### Crystals that contain yttrium and their calculated shear modulus, elastic constant C12 and density

The table below lists the shear modulus, elastic constant C12 and density of 14 crystals that contain yttrium, calculated with PBE in the unnamed code.

```json
[
  {"crystal": "YPb3", "structure": "Cu3Au type", "shear modulus (GPa)": 9.6, "C12 (GPa)": 47, "density (g/cm³)": 10.0},
  {"crystal": "YSn3", "structure": "Cu3Au type", "shear modulus (GPa)": 16.2, "C12 (GPa)": 52, "density (g/cm³)": 7.0},
  {"crystal": "Y3ScHg4", "structure": "Im-3m", "shear modulus (GPa)": 27.0, "C12 (GPa)": 56, "density (g/cm³)": 9.3},
  {"crystal": "YBi", "structure": "rock salt", "shear modulus (GPa)": 30.6, "C12 (GPa)": 17, "density (g/cm³)": 7.8},
  {"crystal": "YHF", "structure": "half-Heusler", "shear modulus (GPa)": 35.9, "C12 (GPa)": 72, "density (g/cm³)": 4.5},
  {"crystal": "YSb", "structure": "rock salt", "shear modulus (GPa)": 36.1, "C12 (GPa)": 18, "density (g/cm³)": 5.9},
  {"crystal": "Y2ZnPt", "structure": "P4/mmm", "shear modulus (GPa)": 36.3, "C12 (GPa)": 63, "density (g/cm³)": 8.2},
  {"crystal": "YScSi", "structure": "I4/mmm", "shear modulus (GPa)": 49.2, "C12 (GPa)": 53, "density (g/cm³)": 3.9},
  {"crystal": "LaYAl2O6", "structure": "P-3m1", "shear modulus (GPa)": 57.1, "C12 (GPa)": 125, "density (g/cm³)": 4.9},
  {"crystal": "YInO3", "structure": "R32", "shear modulus (GPa)": 57.1, "C12 (GPa)": 123, "density (g/cm³)": 5.9},
  {"crystal": "YTiO3", "structure": "cubic perovskite", "shear modulus (GPa)": 57.4, "C12 (GPa)": 115, "density (g/cm³)": 5.2},
  {"crystal": "YP", "structure": "rock salt", "shear modulus (GPa)": 59.2, "C12 (GPa)": 29, "density (g/cm³)": 4.4},
  {"crystal": "Y2ScAlO6", "structure": "P-6m2", "shear modulus (GPa)": 73.5, "C12 (GPa)": 121, "density (g/cm³)": 4.5},
  {"crystal": "YAlO3", "structure": "cubic perovskite", "shear modulus (GPa)": 136.8, "C12 (GPa)": 117, "density (g/cm³)": 5.3}
]
```

As a rule, though not without exceptions, crystals whose density is higher have a lower shear modulus. An exception is YAlO3: its density (5.3 g/cm³) is higher than that of YScSi (3.9 g/cm³), yet its shear modulus (136.8 GPa) is higher than that of YScSi (49.2 GPa).